Table of density, lattice parameter a and band gap for crystals of space group P-3m1 that contain phosphorus

The table lists density, lattice parameter a and band gap for 6 crystals of space group P-3m1 that contain phosphorus, all calculated at the PBE+D3(BJ) level with CP2K 2026.2.

| crystal | density (g/cm³) | a (Å) | band gap (eV) |
|---|---|---|---|
| Ca2PF | 2.444 | 3.93 | 0.4 |
| SrZn2P2 | 4.649 | 4.06 | 0.8 |
| SnP | 4.886 | 4.14 | 0.0 |
| CaCd2P2 | 4.947 | 4.27 | 0.9 |
| BaMg2P2 | 3.322 | 4.36 | 1.4 |
| BaCd2P2 | 5.535 | 4.42 | 0.7 |

Broadly, where the density is higher, the lattice parameter a is larger too. Not every pair fits. SnP has 4.886 g/cm³ for the density and BaMg2P2 has 3.322 g/cm³, but the lattice parameter a of SnP (4.14 Å) is smaller than that of BaMg2P2 (4.36 Å). At 4.42 Å, the lattice parameter a of BaCd2P2 is the largest in the set, while Ca2PF sits at the bottom with 3.93 Å.